The following table covers 9 crystals of space group R3m. It shows their calculated densities of states near the Fermi level, obtained with optB88-vdW in VASP 6.6.1. The atomic positions and cell shapes had already been relaxed with LDA. The present calculations start from those structures. Unlike the other columns, the mean atomic mass was not computed. It is simply read off from the formula.

```json
[
  {"crystal": "Nb3Ge2Sn2C3", "DOS within 0.2 eV of the Fermi level (states/eV per atom)": 0.685, "mean atomic mass (u)": 70},
  {"crystal": "SnPbBi2", "DOS within 0.2 eV of the Fermi level (states/eV per atom)": 0.537, "mean atomic mass (u)": 186},
  {"crystal": "SnPbSb2", "DOS within 0.2 eV of the Fermi level (states/eV per atom)": 0.524, "mean atomic mass (u)": 142},
  {"crystal": "SiPb2C", "DOS within 0.2 eV of the Fermi level (states/eV per atom)": 0.317, "mean atomic mass (u)": 114},
  {"crystal": "Hf3Ge2Sn2C3", "DOS within 0.2 eV of the Fermi level (states/eV per atom)": 0.291, "mean atomic mass (u)": 95},
  {"crystal": "Ge2Sn2Pb3C3", "DOS within 0.2 eV of the Fermi level (states/eV per atom)": 0.213, "mean atomic mass (u)": 104},
  {"crystal": "SiSn2C", "DOS within 0.2 eV of the Fermi level (states/eV per atom)": 0.210, "mean atomic mass (u)": 69},
  {"crystal": "Si3Ge2Sn2C3", "DOS within 0.2 eV of the Fermi level (states/eV per atom)": 0.168, "mean atomic mass (u)": 50},
  {"crystal": "SiGe2C", "DOS within 0.2 eV of the Fermi level (states/eV per atom)": 0.126, "mean atomic mass (u)": 46}
]
```

For most crystals here, the density of states near the Fermi level and the mean atomic mass change in the same direction. A higher density of states near the Fermi level usually comes with a higher mean atomic mass. Nb3Ge2Sn2C3 and SiPb2C go against this tendency. Nb3Ge2Sn2C3 has the higher density of states near the Fermi level of the two (0.685 states/eV per atom and 0.317 states/eV per atom), but its mean atomic mass of 70 u is lower than that of SiPb2C, which is 114 u. In SiGe2C 0.126 states/eV per atom, SiSn2C 0.210 states/eV per atom, SiPb2C 0.317 states/eV per atom, a single element is swapped for the next member of its group. With each swap the density of states near the Fermi level goes up.